Boron-doped crystals and their distance to the site's neighbours and change in volume per atom

The table below lists distance to the site's neighbours and change in volume per atom for 18 boron-doped crystals, all calculated at the GFN1-xTB level with tblite 0.8.0.

```
crystal   crystal structure                                                                defect  mean distance to neighbours (Å)  change in volume (%)
SiGe5Sn2                I-4                                             B-doped, cell of 32 atoms                            2.182                 -2.85
SiGe3                  P3m1                                             B-doped, cell of 32 atoms                            2.249                 -2.66
SiSn            zinc blende                                             B-doped, cell of 32 atoms                            2.062                 -5.86
SiGe7                  Amm2                                             B-doped, cell of 32 atoms                            2.227                 -3.12
Si3Ge5                 P3m1                                             B-doped, cell of 32 atoms                            2.246                 -2.59
Si7Ge6Sn                R3m                                             B-doped, cell of 42 atoms                            2.232                 -2.02
Ti2N               I4_1/amd                                             B-doped, cell of 30 atoms                            2.166                  1.15
SiGe5                 I-4m2                                             B-doped, cell of 30 atoms                            2.214                 -2.96
Ge                 P6_3/mmc                                             B-doped, cell of 32 atoms                            2.252                 -3.21
SiGe                     Cm                                             B-doped, cell of 30 atoms                            2.150                 -3.23
Si2Ge7Sn                R3m                                             B-doped, cell of 30 atoms                            2.232                 -3.27
Si3Ge4Sn         I2_12_12_1                                             B-doped, cell of 32 atoms                            2.184                 -2.75
Si4Ge3Sn               P3m1                                             B-doped, cell of 32 atoms                            2.118                 -5.26
Sn                  diamond                                             B-doped, cell of 32 atoms                            2.291                 -4.67
Si3Ge2C                P3m1  B-doped, +2.25% biaxial strain in the (0001) plane, cell of 24 atoms                            2.031                  1.15
SiGeSn                 P3m1                                             B-doped, cell of 36 atoms                            2.219                 -2.65
Ge3Sn                   R3m                                             B-doped, cell of 28 atoms                            2.225                 -4.65
Si7Ge                 P-4m2      B-doped, −3% biaxial strain in the (001) plane, cell of 32 atoms                            2.110                 -1.63
```

Ranked by distance to the site's neighbours, B-doped Sn stands at the top with 2.291 Å and B-doped Si3Ge2C at the bottom with 2.031 Å. Here, distance to the site's neighbours seems unrelated to change in volume per atom.